Films that contain nitrogen: calculated minimum direct gap and surface energy

The table lists the minimum direct gap and surface energy of 15 films that contain nitrogen, calculated with PBE in SIESTA.

| crystal | crystal structure | film | minimum direct gap (eV) | surface energy (J/m²) |
|---|---|---|---|---|
| BN(110) | zinc blende | 12.8 Å | 2.98 | 3.070 |
| GaAl3N4(11-20) | R-3m | 7.3 Å | 0.23 | 2.895 |
| BeSiN2(110) | I-42d | 8.6 Å | 2.79 | 2.693 |
| Si2GeN4(010) | P2_1/m | 4.5 Å | 0.63 | 2.551 |
| AlN(10-10) | wurtzite | 10.8 Å | 2.77 | 2.342 |
| AlB2N3(100) | I-4m2 | 6.8 Å | 1.54 | 2.281 |
| YScInN3(11-20) | P3m1 | 6.7 Å | 0.93 | 1.893 |
| MgSiN2(100) | Pna2_1 | 5.3 Å | 2.42 | 1.831 |
| LiSi2N3(110) | Cmc2_1 | 13.8 Å | 3.82 | 1.783 |
| BaSiN2(001) | Cmce | 11.5 Å | 2.32 | 1.343 |
| Si2CN4(100) | Aea2 | 8.3 Å | 3.64 | 1.267 |
| ZnSiN2(11-20) | P3m1 | 7.7 Å | 1.13 | 1.163 |
| ScAlN2(110) | P4/mmm | 8.7 Å | 1.37 | 1.077 |
| Y2ScInN4(100) | I-4m2 | 4.8 Å | 1.13 | 0.873 |
| Sc2BiN3(010) | Immm | 7.2 Å | 0.78 | 0.716 |

The highest surface energy in the table belongs to BN(110), at 3.070 J/m², and the lowest to Sc2BiN3(010), at 0.716 J/m². Within this table, the minimum direct gap cannot be read from the surface energy. Crystals that contain scandium, 4 in number, have a mean surface energy of 1.140 J/m², while the rest average 2.111 J/m².